### Table of density of states near the Fermi level, formation energy and density, crystals of space group I4/m

Calculated values of density of states near the Fermi level, formation energy and density for 17 crystals of space group I4/m follow. Method: r2SCAN. Program: the unnamed code. Mean atomic mass is taken from the formula, not from the calculations.

| crystal | DOS within 0.2 eV of the Fermi level (states/eV per atom) | formation energy (eV/atom) | mean atomic mass (u) | density (g/cm³) |
|---|---|---|---|---|
| Sc5As4Se | 0.215 | -1.709 | 60.34 | 4.896 |
| Y4ScAs5 | 0.086 | -1.778 | 77.52 | 5.386 |
| Sc5GeTe4 | 0.607 | -1.290 | 80.78 | 5.420 |
| Sr2TiNbO6 | 0.219 | -3.306 | 41.20 | 5.468 |
| Ti5Se4 | 0.703 | -1.186 | 61.69 | 5.628 |
| Zr5Se4 | 0.629 | -1.289 | 85.78 | 6.406 |
| Sr2ZrTaO6 | 0.216 | -3.349 | 54.34 | 6.681 |
| HfTi4N4 | 0.479 | -1.772 | 47.33 | 7.176 |
| Y4HfN5 | 0.136 | -1.982 | 60.41 | 7.225 |
| Ag4TeSe5 | 0.485 | -0.080 | 95.39 | 7.253 |
| Nb5Se4 | 0.513 | -0.802 | 86.71 | 7.595 |
| TiRuPb2O6 | 0.242 | -1.835 | 65.93 | 8.943 |
| Cu4Pd | 0.303 | -0.071 | 72.12 | 9.815 |
| Hf5Se4 | 0.429 | -1.060 | 134.26 | 10.522 |
| Hf5Te4 | 0.533 | -0.721 | 155.87 | 10.695 |
| Cu4W | 0.643 | 0.401 | 87.60 | 11.735 |
| Au4W | 0.908 | 0.450 | 194.34 | 18.990 |

Where the formation energy is higher, the mean atomic mass is usually higher too. Cu4Pd has a higher formation energy than Hf5Se4 (-0.071 eV/atom against -1.060 eV/atom). Its mean atomic mass is nevertheless lower: 72.12 u against 134.26 u. Au4W has the highest formation energy in the table (0.450 eV/atom), and Sr2ZrTaO6 has the lowest formation energy (-3.349 eV/atom).